Calculated maximum zone-centre phonon frequency without LO shift, minimum optical phonon frequency and lattice parameter a for 14 crystals of the NiAs type. Method r2SCAN, program unnamed.

```json
[
  {"crystal": "TiSi", "max. phonon at Γ, no LO shift (cm⁻¹)": 439, "min. optical phonon at Γ (cm⁻¹)": 178, "a (Å)": 2.88},
  {"crystal": "VS", "max. phonon at Γ, no LO shift (cm⁻¹)": 400, "min. optical phonon at Γ (cm⁻¹)": 193, "a (Å)": 3.18},
  {"crystal": "TaS", "max. phonon at Γ, no LO shift (cm⁻¹)": 376, "min. optical phonon at Γ (cm⁻¹)": 102, "a (Å)": 3.25},
  {"crystal": "FeS", "max. phonon at Γ, no LO shift (cm⁻¹)": 359, "min. optical phonon at Γ (cm⁻¹)": 36, "a (Å)": 3.33},
  {"crystal": "CoS", "max. phonon at Γ, no LO shift (cm⁻¹)": 326, "min. optical phonon at Γ (cm⁻¹)": 108, "a (Å)": 3.30},
  {"crystal": "NiAs", "max. phonon at Γ, no LO shift (cm⁻¹)": 283, "min. optical phonon at Γ (cm⁻¹)": 117, "a (Å)": 3.60},
  {"crystal": "TiAs", "max. phonon at Γ, no LO shift (cm⁻¹)": 270, "min. optical phonon at Γ (cm⁻¹)": 191, "a (Å)": 3.66},
  {"crystal": "TiSn", "max. phonon at Γ, no LO shift (cm⁻¹)": 261, "min. optical phonon at Γ (cm⁻¹)": 121, "a (Å)": 3.92},
  {"crystal": "CoSe", "max. phonon at Γ, no LO shift (cm⁻¹)": 215, "min. optical phonon at Γ (cm⁻¹)": 106, "a (Å)": 3.53},
  {"crystal": "NiBi", "max. phonon at Γ, no LO shift (cm⁻¹)": 209, "min. optical phonon at Γ (cm⁻¹)": 93, "a (Å)": 4.12},
  {"crystal": "NbTe", "max. phonon at Γ, no LO shift (cm⁻¹)": 194, "min. optical phonon at Γ (cm⁻¹)": 122, "a (Å)": 3.69},
  {"crystal": "CdAu", "max. phonon at Γ, no LO shift (cm⁻¹)": 167, "min. optical phonon at Γ (cm⁻¹)": 79, "a (Å)": 4.33},
  {"crystal": "CdSe", "max. phonon at Γ, no LO shift (cm⁻¹)": 163, "min. optical phonon at Γ (cm⁻¹)": 57, "a (Å)": 4.02},
  {"crystal": "GeSn", "max. phonon at Γ, no LO shift (cm⁻¹)": 134, "min. optical phonon at Γ (cm⁻¹)": 65, "a (Å)": 4.01}
]
```

Of all entries, CdAu has the largest lattice parameter a and TiSi the smallest (4.33 Å and 2.88 Å). Where the lattice parameter a is larger, the maximum zone-centre phonon frequency without LO shift is mostly lower. TiAs vs CoSe: the lattice parameter a of TiAs is larger (3.66 Å vs 3.53 Å), its maximum zone-centre phonon frequency without LO shift higher (270 cm⁻¹ vs 215 cm⁻¹). Contrary to the trend. Averaged over the 4 crystals that contain sulfur, the lattice parameter a is 3.27 Å. Over the rest it is 3.78 Å.